**Computed volume per atom and formation energy across crystals that contain chlorine**

Here we look at 14 crystals that contain chlorine. Their volume per atom and formation energy were calculated in UPET with PET-MAD-S 1.6, and the table below shows the results.

| crystal | structure | volume per atom (Å³) | formation energy (eV/atom) |
|---|---|---|---|
| Cu2AuCl3 | P-3m1 | 17.681 | -0.2865 |
| ScZn2Te3Cl | P-6m2 | 24.203 | -0.7117 |
| Li2TaNbN2Cl2 | P3m1 | 13.247 | -1.0275 |
| NaHgCl3 | cubic perovskite | 28.692 | -1.1153 |
| ZnSiCl6 | P3 | 22.078 | -1.1253 |
| ZnCl2 | Pnnm | 20.913 | -1.3117 |
| Li2AuCl3 | P-3m1 | 18.342 | -1.3353 |
| Na2AlAuCl6 | P4/mmm | 25.506 | -1.3818 |
| YBi3Cl12 | Im-3m | 38.800 | -1.4362 |
| CsRbInAuCl6 | F-43m | 28.922 | -1.5177 |
| RbK2BiCl6 | Fm-3m | 37.835 | -1.7397 |
| K5ICl4 | P4/mmm | 33.369 | -2.0340 |
| CsK2NaCl4 | Amm2 | 32.883 | -2.0664 |
| Cs5RbCl6 | P2/m | 34.653 | -2.2549 |

- If you plot the volume per atom against the formation energy, most points follow a falling trend, so a higher formation energy usually means a smaller volume per atom.
- Contrary to this tendency, YBi3Cl12 has a higher formation energy than CsK2NaCl4 (-1.4362 eV/atom against -2.0664 eV/atom), while its volume per atom is larger (38.800 Å³ against 32.883 Å³).
- For the 3 crystals in the table that contain potassium, the formation energy averages -1.9467 eV/atom. The other crystals have a mean formation energy of -1.2276 eV/atom.